# Density, mean nearest-neighbour distance and density of states near the Fermi level for crystals of space group Cm that contain tin: calculated values

The table below lists density, mean nearest-neighbour distance and density of states near the Fermi level for 10 crystals of space group Cm that contain tin, all calculated with PBE in SIESTA.

```
crystal,density (g/cm³),mean nearest-neighbour distance (Å),DOS within 0.2 eV of the Fermi level (states/eV per atom)
SiSnPb,5.927,2.60,0.13
Ni3CuSn2Bi,9.140,2.57,0.57
Si3Sn2,4.045,2.51,0.06
Si3GeSn2,4.173,2.49,0.09
Ta3Ge3SnC,11.115,2.33,0.41
Ti3Ge3SnC,5.944,2.29,0.66
SiSn2C,5.591,2.22,0.33
SiSnC,5.074,2.11,0.18
Si3Ge2SnC2,4.510,2.09,0.07
Si2GeSnC2,4.775,2.04,0.09
```

There is a clear tendency in the table for a higher density to come with a higher density of states near the Fermi level. The tendency does not hold for Ta3Ge3SnC compared with Ti3Ge3SnC. Although the density of Ta3Ge3SnC is higher, at 11.115 g/cm³ against 5.944 g/cm³, its density of states near the Fermi level of 0.41 states/eV per atom is lower than the 0.66 states/eV per atom of Ti3Ge3SnC. Although SiSnPb and Ti3Ge3SnC share nearly the same density, 5.927 g/cm³ and 5.944 g/cm³, their densities of states near the Fermi level of 0.13 states/eV per atom and 0.66 states/eV per atom are clearly different. The 7 crystals that contain silicon have a mean density of states near the Fermi level of 0.14 states/eV per atom, and the others one of 0.55 states/eV per atom.

The volumes here come from PBE, which usually makes them slightly larger than measured and the densities slightly too low.